# Table of change in volume per atom, distance to the site's neighbours and substitution energy for tin-doped crystals

Listed below are the change in volume per atom, distance to the site's neighbours and substitution energy of 15 tin-doped crystals. All values were calculated with SevenNet-l3i5 in SevenNet.

```
crystal     crystal structure                                                               defect  change in volume (%)  mean distance to neighbours (Å)  substitution energy (eV)
AlGa2In3P6                 C2                                           Sn-doped, cell of 36 atoms                 0.013                            2.551                       0.3
LaNbO4                 I4_1/a                                           Sn-doped, cell of 24 atoms                 0.184                            1.993                       5.4
In                      I-43m                                           Sn-doped, cell of 29 atoms                 0.249                            3.638                       0.1
Zr2CuSb3                P-4m2                                           Sn-doped, cell of 24 atoms                 0.271                            2.884                       0.4
TiSi2                    Fddd  Sn-doped, +2.4% biaxial strain in the (001) plane, cell of 36 atoms                 1.082                            2.812                       0.9
CdTe              zinc blende                                           Sn-doped, cell of 32 atoms                 1.253                            3.083                       0.9
PtGe                     Pnma                                           Sn-doped, cell of 32 atoms                 1.262                            2.729                       0.1
GaAlAs2                  P3m1                                           Sn-doped, cell of 36 atoms                 1.429                            2.653                       0.7
NbAl6Mo                P4/mmm                                           Sn-doped, cell of 32 atoms                 1.532                            2.872                       0.8
Ti2NbN3                I4/mmm                                           Sn-doped, cell of 30 atoms                 1.631                            2.183                       4.8
Cu8SbAs3                 Amm2                                           Sn-doped, cell of 24 atoms                 1.722                            2.740                       0.0
BaCu2As2               I4/mmm                                           Sn-doped, cell of 25 atoms                 1.932                            2.739                       0.3
ZnTe              zinc blende                                           Sn-doped, cell of 32 atoms                 1.937                            2.952                       0.9
Ga3AlAs4                Pm-3m                                           Sn-doped, cell of 32 atoms                 2.037                            2.835                       0.5
AlInSbP                   R3m                                           Sn-doped, cell of 28 atoms                 2.924                            2.766                       0.8
```

The change in volume per atom ranges from 0.013 % for Sn-doped AlGa2In3P6 to 2.924 % for Sn-doped AlInSbP. The change in volume per atom and the distance to the site's neighbours show no clear relation in this table. Energies are reported for neutral defects, taking the pure elements as the source and sink of atoms.